Below are the density and volume per atom of 14 crystals of four elements. They were calculated with MACE-MPA-0. The program was MACE 0.3.16. The mean atomic mass is fixed by the composition. It was not calculated.

\begin{tabular}{lrrrr}
\hline
crystal & structure & density (g/cm³) & volume per atom (Å³) & mean atomic mass (u) \\
\hline
Al3CoNiIr & P3m1 & 8.6 & 12.62 & 65 \\
Co2NiSn2S2 & C2/m & 7.2 & 15.80 & 68 \\
AlInSbAs & P3m1 & 4.7 & 29.67 & 85 \\
EuZnCdP2 & P3m1 & 6.0 & 21.73 & 78 \\
VCo2MoP4 & P-6m2 & 6.4 & 12.61 & 49 \\
SrTi2SnO6 & Fm-3m & 5.4 & 12.28 & 40 \\
ZnIn2SiO6 & P-6m2 & 5.7 & 12.21 & 42 \\
ZrHf2NbO8 & Cmmm & 7.2 & 12.80 & 56 \\
Al3In3AsP5 & Pmm2 & 3.8 & 23.87 & 55 \\
SrAg4PbO4 & C2 & 6.9 & 18.98 & 79 \\
MgZr2PbO6 & P4/mmm & 5.8 & 14.49 & 51 \\
NaLiFe2Sb2 & P4mm & 5.2 & 20.49 & 64 \\
Sr2CuCl2O2 & I4/mmm & 4.4 & 18.41 & 49 \\
Cs2Zn3SN2 & P6/mmm & 3.6 & 29.72 & 65 \\
\hline
\end{tabular}

The largest volume per atom belongs to Cs2Zn3SN2. The smallest volume per atom belongs to ZnIn2SiO6. The table shows a tendency. The mean atomic mass mostly grows with the volume per atom. Compare Al3In3AsP5 with Co2NiSn2S2. The volume per atom is larger for Al3In3AsP5 (23.87 Å³ against 15.80 Å³). The mean atomic mass is lower for Al3In3AsP5 (55 u against 68 u). This runs against the tendency. The 6 crystals that contain oxygen have a mean volume per atom of 14.86 Å³. The remaining crystals have a mean of 20.81 Å³. AlInSbAs and Cs2Zn3SN2 have nearly the same volume per atom, 29.67 Å³ and 29.72 Å³. Their mean atomic mass differs clearly, with 85 u against 65 u.

A calculated result does not prove that a crystal can be made. Some of these crystals exist only on paper.